Calculated values of maximum shift of a host atom and outward shift of the neighbours for 7 nitrogen vacancies follow. Method: PET-OMat-S. Program: UPET 0.3.1.

| crystal | crystal structure | defect | max. shift of a host atom (Å) | mean outward shift of neighbours (Å) |
|---|---|---|---|---|
| GaN | zinc blende | N vacancy, cell of 31 atoms | 0.03 | -0.032 |
| AlN | wurtzite | N vacancy, cell of 35 atoms | 0.01 | -0.008 |
| YSc2InN4 | I-4m2 | N vacancy (next to 2 In, 3 Sc and 1 Y), −0.75% biaxial strain in the (001) plane, cell of 39 atoms | 0.17 | 0.018 |
| Al4GaN5 | R-3m | N vacancy (site 2 of 3), cell of 39 atoms | 0.03 | 0.020 |
| TiMoN2 | P3m1 | N vacancy (site 4 of 4), cell of 31 atoms | 0.08 | 0.056 |
| TiN | rock salt | N vacancy, cell of 31 atoms | 0.08 | 0.081 |
| Ba3LiN | P6_3/mmc | N vacancy, cell of 29 atoms | 0.23 | 0.224 |

Of these crystals, the N vacancy in Ba3LiN has the largest maximum shift of a host atom, at 0.23 Å, and the N vacancy in AlN the smallest maximum shift of a host atom, at 0.01 Å. Crystals with a larger outward shift of the neighbours mostly have a larger maximum shift of a host atom. Against this, the N vacancy in TiMoN2 has a larger outward shift of the neighbours than the N vacancy in YSc2InN4 (0.056 Å against 0.018 Å) but a smaller maximum shift of a host atom (0.08 Å against 0.17 Å).